For 13 crystals that contain manganese, Debye temperature and elastic constant C33 were computed at the PET-OMat-S level using UPET 0.3.1 and are summarized in the table. The mean atomic mass column is obtained from composition alone, not from the calculations.

| crystal | structure | mean atomic mass (u) | elastic Debye temperature (K) | C33 (GPa) |
|---|---|---|---|---|
| BaMnPb2 | I4/mmm | 152 | 121.2 | 32 |
| MnCuTe2 | P-3m1 | 93 | 156.2 | 69 |
| MnCuSe2 | P3m1 | 69 | 142.0 | 96 |
| CaMnSeS | R3m | 52 | 321.9 | 100 |
| MnAl2Ag | P4/mmm | 54 | 416.2 | 139 |
| MnZnS2 | P-3m1 | 46 | 241.5 | 144 |
| MnInGe | P4/nmm | 81 | 293.9 | 159 |
| MnNi2 | I4/mmm | 57 | 401.8 | 190 |
| MnFeNi5Pd | P4/mmm | 64 | 445.0 | 196 |
| MnFe3Pt4 | I4/mmm | 125 | 306.4 | 253 |
| MnCoPt2 | P3m1 | 126 | 241.5 | 261 |
| Mn5Co4Pd | P4/mmm | 62 | 444.1 | 295 |
| MnFeCo | P3m1 | 57 | 555.9 | 473 |

MnFeCo has the highest Debye temperature in the table (555.9 K), and BaMnPb2 has the lowest Debye temperature (121.2 K). A higher Debye temperature is mostly accompanied by a higher elastic constant C33. For MnAl2Ag and MnCoPt2 the trend does not hold: MnAl2Ag has the higher Debye temperature (416.2 K, 241.5 K for MnCoPt2), and its elastic constant C33 of 139 GPa is lower than the 261 GPa of MnCoPt2. The 3 crystals that contain iron have a mean Debye temperature of 435.8 K, against 278.0 K for the remainder.